# Volume per atom, band gap and density in a set of crystals of three elements

The table below lists the volume per atom, band gap and density of 15 crystals of three elements, all calculated with r2SCAN+D3(BJ) in VASP.

```json
[
  {"crystal": "Sb2AsTe2", "structure": "C2/m", "volume per atom (Å³)": 30.4, "band gap (eV)": 0.0, "density (g/cm³)": 6.27},
  {"crystal": "GePbAs2", "structure": "R3m", "volume per atom (Å³)": 30.2, "band gap (eV)": 0.0, "density (g/cm³)": 5.90},
  {"crystal": "In2SeS", "structure": "P6_3mc", "volume per atom (Å³)": 28.0, "band gap (eV)": 1.1, "density (g/cm³)": 5.04},
  {"crystal": "GaInSe2", "structure": "P-3m1", "volume per atom (Å³)": 27.0, "band gap (eV)": 0.9, "density (g/cm³)": 5.26},
  {"crystal": "Si4TeS7", "structure": "P1", "volume per atom (Å³)": 26.1, "band gap (eV)": 2.5, "density (g/cm³)": 2.46},
  {"crystal": "GePb2C", "structure": "P3m1", "volume per atom (Å³)": 24.7, "band gap (eV)": 0.0, "density (g/cm³)": 8.39},
  {"crystal": "TaPI", "structure": "P3m1", "volume per atom (Å³)": 23.4, "band gap (eV)": 0.0, "density (g/cm³)": 8.02},
  {"crystal": "LaAlSe3", "structure": "cubic perovskite", "volume per atom (Å³)": 23.4, "band gap (eV)": 0.0, "density (g/cm³)": 5.72},
  {"crystal": "ZnGa2S4", "structure": "I-4", "volume per atom (Å³)": 20.5, "band gap (eV)": 3.0, "density (g/cm³)": 3.86},
  {"crystal": "MgCdS2", "structure": "R-3m", "volume per atom (Å³)": 18.7, "band gap (eV)": 2.0, "density (g/cm³)": 4.47},
  {"crystal": "Mo2SeS3", "structure": "Cm", "volume per atom (Å³)": 18.5, "band gap (eV)": 0.9, "density (g/cm³)": 5.50},
  {"crystal": "W4SeS7", "structure": "Cm", "volume per atom (Å³)": 18.3, "band gap (eV)": 1.1, "density (g/cm³)": 7.86},
  {"crystal": "MgSnO2", "structure": "P4/nmm", "volume per atom (Å³)": 14.3, "band gap (eV)": 1.7, "density (g/cm³)": 5.07},
  {"crystal": "NbInF8", "structure": "Amm2", "volume per atom (Å³)": 12.2, "band gap (eV)": 4.7, "density (g/cm³)": 4.88},
  {"crystal": "MgAl2H8", "structure": "P-3m1", "volume per atom (Å³)": 12.0, "band gap (eV)": 5.2, "density (g/cm³)": 1.09}
]
```

The 3 crystals that contain magnesium have a mean band gap of 3.0 eV, the others one of 1.2 eV. Crystals with a larger band gap mostly have a lower density. Not every pair fits. W4SeS7 has a band gap of 1.1 eV and LaAlSe3 one of 0.0 eV, so the band gap of W4SeS7 is larger, but the density of W4SeS7 is higher: 7.86 g/cm³, compared with 5.72 g/cm³ for LaAlSe3. The tendency does not hold for NbInF8 and Si4TeS7 either. The band gap is larger for NbInF8 (4.7 eV) than for Si4TeS7 (2.5 eV), but the density of NbInF8 is higher, 4.88 g/cm³ as opposed to 2.46 g/cm³.